Longitudinal speed of sound, Young's modulus and mean nearest-neighbour distance of crystals of space group Pm

For 10 crystals of space group Pm, the longitudinal speed of sound, Young's modulus and mean nearest-neighbour distance were calculated with PET-OMat-S+D3(BJ) in UPET 0.3.1, and the table gathers the results.

```
crystal	longitudinal speed of sound (km/s)	Young's modulus (GPa)	mean nearest-neighbour distance (Å)
Al2AsP	6.67	109	2.39
Al4SbAsP2	6.01	92	2.41
Y3Al3Sb2N8	5.75	112	2.00
Al3InSbAsP2	5.37	88	2.43
Ga2B2Sb2AsP	5.04	108	2.22
Ga4SbAsP2	4.91	97	2.41
In4SbAsP2	4.07	65	2.60
AlGaInSb3	3.92	61	2.69
BiSb3Te6	2.73	41	3.02
CsSrI2Cl	2.49	15	3.15
```

Where the longitudinal speed of sound is higher, the Young's modulus is usually higher too. Al4SbAsP2 and Ga2B2Sb2AsP do not fit the pattern. The longitudinal speed of sound of Al4SbAsP2, 6.01 km/s, is higher than that of Ga2B2Sb2AsP, 5.04 km/s, but its Young's modulus is lower: 92 GPa versus 108 GPa.

Splitting the table helps: the 5 entries that contain aluminium average 5.54 km/s in longitudinal speed of sound, the remaining ones 3.85 km/s. The highest longitudinal speed of sound in the table belongs to Al2AsP, at 6.67 km/s, and the lowest longitudinal speed of sound to CsSrI2Cl, at 2.49 km/s. Down a group, the longitudinal speed of sound declines at each step in this series: Al4SbAsP2 6.01 km/s, Ga4SbAsP2 4.91 km/s, In4SbAsP2 4.07 km/s.